Results for crystals that contain zirconium: formation energy, density and mean nearest-neighbour distance

Below you will find formation energy, density and mean nearest-neighbour distance of 11 crystals that contain zirconium. The numbers come from rev-vdW-DF2 calculations run in VASP 6.6.1. The mean atomic mass column is worked out from the formula and is not an output of the calculations.

```
crystal      structure  mean atomic mass (u)  formation energy (eV/atom)  density (g/cm³)  mean nearest-neighbour distance (Å)
Zr2W2Te5Se3       P3m1                   119                     −0.5405            7.636                               2.7233
ZrHfTa2Se8        P2/m                   105                     −1.0530            7.540                               2.6241
ZrPtSe4           P2/m                   100                     −0.7773            7.218                               2.5934
Zr2HfTaSe8        P2/m                    98                     −1.2021            6.748                               2.6507
ZrHfTiSe6         P3m1                    88                     −1.2727            6.144                               2.6452
ZrWN2              P-6                    76                     −1.1709           10.723                               2.1019
ZrHfS4            P3m1                    66                     −1.7150            4.898                               2.5542
ZrSn2SeS5         P3m1                    63                     −0.8761            4.488                               2.6033
ZrSn3S8             Cm                    59                     −0.7776            4.220                               2.5789
ZrW2O8           P-3m1                    53                     −2.5939            5.426                               1.8125
ZrCrN2             P-6                    43                     −1.0330            6.588                               2.0134
```

- For density, the range runs from 4.220 g/cm³ for ZrSn3S8 up to 10.723 g/cm³ for ZrWN2.
- In most cases a higher mean atomic mass goes along with a higher density.
- Compare ZrPtSe4 with ZrWN2: ZrPtSe4 has the higher mean atomic mass, 100 u against 76 u, and still its density is lower, 7.218 g/cm³ against 10.723 g/cm³.
- ZrPtSe4 has the heavier atoms, but ZrWN2 is still denser. The atoms of ZrPtSe4 each take up 23.09 Å³, while those of ZrWN2 take up 11.73 Å³.
- Another exception is ZrHfS4 compared with ZrCrN2. ZrHfS4 has the higher mean atomic mass (66 u against 43 u), yet its density of 4.898 g/cm³ is lower than the 6.588 g/cm³ of ZrCrN2.
- For ZrHfS4, the larger volume per atom (22.49 Å³, versus 10.79 Å³ for ZrCrN2) is what makes it less dense, even though its atoms are heavier on average.